**Crystals of space group P3m1 that contain tellurium: density, formation energy and volume per atom**

We ran PET-MAD-S 1.6 calculations in UPET on 19 crystals of space group P3m1 that contain tellurium, and the table shows the resulting density, formation energy and volume per atom.

```
crystal       density (g/cm³)  formation energy (eV/atom)  volume per atom (Å³)
CdPb2Te2Se              5.924                     -0.4410                  40.2
Zn3Pb3Te5Se             6.020                     -0.4546                  35.3
MgCdTe2                 4.719                     -0.8353                  34.5
InAuTe2                 6.947                     -0.2697                  33.9
ZnCdHgTe3               6.383                     -0.4452                  33.0
Hg2TeSe                 7.718                     -0.2194                  32.7
Cd4Hg2Te3Se3            6.324                     -0.5143                  32.2
Cd3HgTe2Se2             6.135                     -0.5505                  32.2
GaAgTe2                 5.723                     -0.2504                  31.4
Zn3Hg3Te5Se             6.771                     -0.3966                  31.0
Cd3TeSe2                5.575                     -0.6860                  30.9
Mg4Hg2Te3Se3            5.034                     -0.9193                  30.7
Cd4TeSe3                5.563                     -0.7038                  30.4
Cd5HgTe3S3              5.697                     -0.5576                  30.2
Mg2Hg2TeSe3             5.685                     -0.7727                  29.7
Zn4Hg2Te3Se3            6.389                     -0.5295                  27.8
MgZn3Te2Se2             4.932                     -0.8015                  26.7
Zn5SnTeSe5              5.165                     -0.5400                  25.9
Zn6TeSeS4               4.681                     -0.8835                  21.5
```

As a rule of thumb for this table, a higher formation energy goes along with a higher density, though not in every case. The tendency does not hold for GaAgTe2 and Zn4Hg2Te3Se3. Although the formation energy of GaAgTe2 is higher (-0.2504 eV/atom against -0.5295 eV/atom), its density is lower than that of Zn4Hg2Te3Se3 (5.723 g/cm³ against 6.389 g/cm³). The formation energy ranges from -0.9193 eV/atom for Mg4Hg2Te3Se3 up to -0.2194 eV/atom for Hg2TeSe. Splitting the table helps here: the 4 crystals that contain magnesium reach a mean formation energy of -0.8322 eV/atom, and the remaining ones -0.4961 eV/atom.